Listed are 7 crystals of space group I-42d that contain phosphorus together with their volume per atom, lattice parameter c, band gap and maximum zone-centre phonon frequency without LO shift. The numbers come from calculations with HSE06, run in the unnamed code.

<table>
<tr><th>crystal</th><th>volume per atom (Å³)</th><th>c (Å)</th><th>band gap (eV)</th><th>max. phonon at Γ, no LO shift (cm⁻¹)</th></tr>
<tr><td>ZnGeP2</td><td>20.121</td><td>10.74</td><td>1.931</td><td>402.08</td></tr>
<tr><td>SiSnP2</td><td>21.388</td><td>7.88</td><td>0.000</td><td>499.69</td></tr>
<tr><td>MgGeP2</td><td>22.028</td><td>10.62</td><td>2.108</td><td>392.58</td></tr>
<tr><td>SiPbP2</td><td>22.443</td><td>8.00</td><td>0.318</td><td>505.11</td></tr>
<tr><td>CdGeP2</td><td>22.493</td><td>10.84</td><td>1.667</td><td>393.13</td></tr>
<tr><td>GeSnP2</td><td>22.530</td><td>8.15</td><td>0.000</td><td>372.87</td></tr>
<tr><td>GePbP2</td><td>23.800</td><td>8.29</td><td>0.289</td><td>388.49</td></tr>
</table>

Of all entries, CdGeP2 has the largest lattice parameter c (10.84 Å) and SiSnP2 has the smallest lattice parameter c (7.88 Å). By and large, the band gap and the lattice parameter c rise together here: where the band gap is larger, the lattice parameter c is usually larger too. Compare MgGeP2 with CdGeP2. The band gap is 2.108 eV for MgGeP2 and 1.667 eV for CdGeP2, so MgGeP2 has the larger band gap. Even so, its lattice parameter c is smaller: 10.62 Å against 10.84 Å.